# Calculated band gap, density and shortest interatomic distance for crystals with the fluorite structure

For 13 crystals with the fluorite structure, band gap, density and shortest interatomic distance were calculated with PBE using the unnamed code. The results are listed below. The mean atomic mass column is derived from the formula and was not calculated. With PBE, calculated volumes are usually a little too large, which makes the densities slightly too low.

| crystal | band gap (eV) | density (g/cm³) | shortest distance (Å) | mean atomic mass (u) |
|---|---|---|---|---|
| HfO2 | 3.75 | 10.6 | 2.208 | 70.2 |
| TaGe2 | 0.00 | 8.8 | 2.718 | 108.7 |
| PbF2 | 4.42 | 7.5 | 2.598 | 81.7 |
| HfSi2 | 0.00 | 6.3 | 2.711 | 78.2 |
| ZrO2 | 3.32 | 6.1 | 2.215 | 41.1 |
| CdF2 | 2.92 | 6.1 | 2.374 | 50.1 |
| ZrSe2 | 0.00 | 5.8 | 2.857 | 83.1 |
| YbSi2 | 0.00 | 5.7 | 2.796 | 76.4 |
| MoS2 | 0.00 | 5.1 | 2.576 | 53.4 |
| ZrS2 | 0.00 | 4.2 | 2.712 | 51.8 |
| SrF2 | 6.78 | 4.2 | 2.536 | 41.9 |
| BeBr2 | 0.23 | 4.1 | 2.808 | 56.3 |
| CaF2 | 7.14 | 3.1 | 2.386 | 26.0 |

Mean band gap is 5.31 eV for the 4 crystals that contain fluorine and 0.81 eV for the rest. Crystals with a larger band gap mostly have a smaller shortest interatomic distance.

An exception: BeBr2 has a band gap of 0.23 eV against 0.00 eV for HfSi2, so the larger value, but a shortest interatomic distance of 2.808 Å against 2.711 Å, which is larger. The same deviation appears for PbF2 and CdF2. With 4.42 eV against 2.92 eV, the band gap of PbF2 is larger. Its shortest interatomic distance, 2.598 Å, is nevertheless larger than that of CdF2, 2.374 Å.